Crystals of space group P3m1 that contain sulfur: calculated elastic constant C33 and elastic constant C11

The table below lists the elastic constant C33 and elastic constant C11 of 13 crystals of space group P3m1 that contain sulfur, all calculated with PET-OMat-S in UPET 0.3.1. These results say nothing about whether the crystals can all be made. Some of them exist only on paper.

| crystal | C33 (GPa) | C11 (GPa) |
|---|---|---|
| Pb2SeS | 49.3 | 48.3 |
| CdHgTeS | 71.6 | 53.0 |
| Cd2Hg2TeS3 | 81.1 | 62.2 |
| Hg6TeS5 | 78.0 | 63.8 |
| Cd4TeSeS2 | 75.6 | 65.7 |
| Be3Cd3TeS5 | 140.7 | 71.3 |
| MgPb2Se2S | 82.0 | 75.9 |
| Mg2HgSeS2 | 81.2 | 77.8 |
| Mg3HgS4 | 80.4 | 79.7 |
| Zn6Te3Se2S | 95.2 | 85.4 |
| Mg3Zn5SeS7 | 112.1 | 97.6 |
| MgZn2SeS2 | 107.7 | 99.4 |
| Mn2NiSeS2 | 116.5 | 107.6 |

As a rule, crystals with a higher elastic constant C11 also tend to have a higher elastic constant C33, though the tendency is not strict. A counterexample is provided by Zn6Te3Se2S and Be3Cd3TeS5. With an elastic constant C11 of 85.4 GPa, Zn6Te3Se2S lies above Be3Cd3TeS5 at 71.3 GPa, but its elastic constant C33, at 95.2 GPa, is lower than the 140.7 GPa found for Be3Cd3TeS5. Likewise, Cd4TeSeS2 and Cd2Hg2TeS3 do not follow the general pattern: the elastic constant C11 is higher for Cd4TeSeS2 (65.7 GPa) than for Cd2Hg2TeS3 (62.2 GPa), while the elastic constant C33 is lower for Cd4TeSeS2 (75.6 GPa) than for Cd2Hg2TeS3 (81.1 GPa). The elastic constant C33 spans a range from 49.3 GPa for Pb2SeS to 140.7 GPa for Be3Cd3TeS5.